Calculated density of states near the Fermi level and defect formation energy of point defects in crystals that contain sulfur

Below are calculated values of density of states near the Fermi level and defect formation energy for 8 point defects in crystals that contain sulfur. The calculations used PBE+D3(BJ) in VASP 6.6.1.

| crystal | crystal structure | defect | DOS within 0.4 eV of the Fermi level (states/eV per atom) | defect formation energy (eV) |
|---|---|---|---|---|
| Hf2Te2SeS | Cm | Te interstitial, cell of 37 atoms | 0.184 | 2.01 |
| VWMo2S8 | Cm | W-on-Mo antisite (site 1 of 2), cell of 24 atoms | 0.240 | 0.15 |
| NbW3SeS7 | Pm | S vacancy (site 1 of 7), cell of 23 atoms | 0.255 | 3.38 |
| NbSnS4 | P3m1 | S interstitial, cell of 25 atoms | 0.269 | 0.86 |
| PtSeS | P3m1 | S vacancy (site 4 of 4), cell of 35 atoms | 0.276 | 2.07 |
| Hf3TeSe4S | P3m1 | Se vacancy (site 2 of 4), cell of 35 atoms | 0.290 | 3.98 |
| TaMoS4 | P-6m2 | S-on-Mo antisite, cell of 24 atoms | 0.454 | 5.42 |
| TaMoSe2S2 | P-6m2 | Se-on-Mo antisite, cell of 24 atoms | 0.520 | 4.77 |

- The density of states near the Fermi level ranges from 0.184 states/eV per atom for the Te interstitial in Hf2Te2SeS to 0.520 states/eV per atom for the Se-on-Mo antisite in TaMoSe2S2.
- Crystals with a higher density of states near the Fermi level mostly have a higher defect formation energy as well. The tendency has exceptions.
- Compare the W-on-Mo antisite in VWMo2S8 with the Te interstitial in Hf2Te2SeS. The density of states near the Fermi level of the W-on-Mo antisite in VWMo2S8 is higher, at 0.240 states/eV per atom versus 0.184 states/eV per atom. Its defect formation energy, at 0.15 eV versus 2.01 eV, is lower all the same.

Defect energies refer to neutral defects. The reference for added or removed atoms is the pure elements.